The shear modulus and density of states near the Fermi level of 10 crystals that contain aluminium are listed in the table below. All values were calculated at the PBEsol level with the unnamed plane-wave code.

| crystal | shear modulus (GPa) | DOS within 0.2 eV of the Fermi level (states/eV per atom) |
|---|---|---|
| Mn2Al (I4/mmm) | 142.83 | 0.9 |
| AlMoN2 (P3m1) | 78.41 | 0.7 |
| ZrAlNi2 (P6_3/mmc) | 67.49 | 0.7 |
| TiAlWMo (P4mm) | 96.09 | 0.6 |
| TiAlPt2 (P4mm) | 46.89 | 0.5 |
| TiAl2Ir (I-4m2) | 71.47 | 0.5 |
| Ta3Al5 (P4/mmm) | 69.19 | 0.4 |
| AlMoC2 (P-6m2) | 91.20 | 0.2 |
| ZnAlIr4B4 (C2/m) | 119.79 | 0.2 |
| TaNbAl6 (C2/m) | 110.25 | 0.1 |

No consistent trend linking the shear modulus to the density of states near the Fermi level can be identified from the values listed. For the 3 crystals that contain titanium, the shear modulus averages 71.48 GPa, against 97.02 GPa for all other entries.